## Computed distance to the site's neighbours and maximum gap near the Fermi level of point defects in crystals that contain arsenic

This table collects distance to the site's neighbours and maximum gap near the Fermi level for 15 point defects in crystals that contain arsenic, each calculated with PBE in GPAW.

```
crystal    crystal structure                                                               defect  mean distance to neighbours (Å)  max. gap near the Fermi level (eV)
B6As                    R-3m                                                              8.33% C                            1.789                                2.46
Cu3AsS4               Pmn2_1                                           Si-doped, cell of 32 atoms                            2.174                                1.17
Li2Zn2AsP                R3m  C-doped, +1.2% biaxial strain in the (0001) plane, cell of 24 atoms                            2.312                                0.49
BAs                        –                                    Si-doped, sheet, cell of 32 atoms                            2.348                                0.35
Al3SbAs2                P3m1                                            P-doped, cell of 24 atoms                            2.449                                0.63
Al4AsP3                P-4m2                      25% Ge, +1.5% biaxial strain in the (001) plane                            2.456                                0.92
Al4SbAs3                Amm2                                                               25% Ge                            2.473                                0.53
Al2B3As5                  C2                                                             16.7% Ge                            2.483                                0.77
NaAlAsI                 Fmmm                      12.5% Se, +1% biaxial strain in the (010) plane                            2.491                                1.13
AlIn2AsP2               P3m1                                           Ge-doped, cell of 24 atoms                            2.527                                0.47
AlInAsP                 Pmm2                       25% S, −1.5% biaxial strain in the (001) plane                            2.555                                0.38
Al3AsP2                 P3m1                                           Sb-doped, cell of 48 atoms                            2.592                                1.40
Ga2AsP                   R3m                                           Sn-doped, cell of 32 atoms                            2.632                                0.47
Al3Sb2As                P3m1                                           Sn-doped, cell of 24 atoms                            2.787                                0.42
CaMgAsBr                Pmm2                                           Te-doped, cell of 32 atoms                            2.953                                0.99
```

Maximum gap near the Fermi level does not follow distance to the site's neighbours in any clear way here. For the 3 entries that contain boron, the mean distance to the site's neighbours comes to 2.207 Å, while the rest come to 2.533 Å. Te-doped CaMgAsBr and B6As with 8.33% C mark the two ends of the range in distance to the site's neighbours, with 2.953 Å and 1.789 Å. Similar distances to the site's neighbours (2.592 Å for Sb-doped Al3AsP2, 2.632 Å for Sn-doped Ga2AsP) do not bring similar maximum gaps near the Fermi level here: 1.40 eV against 0.47 eV.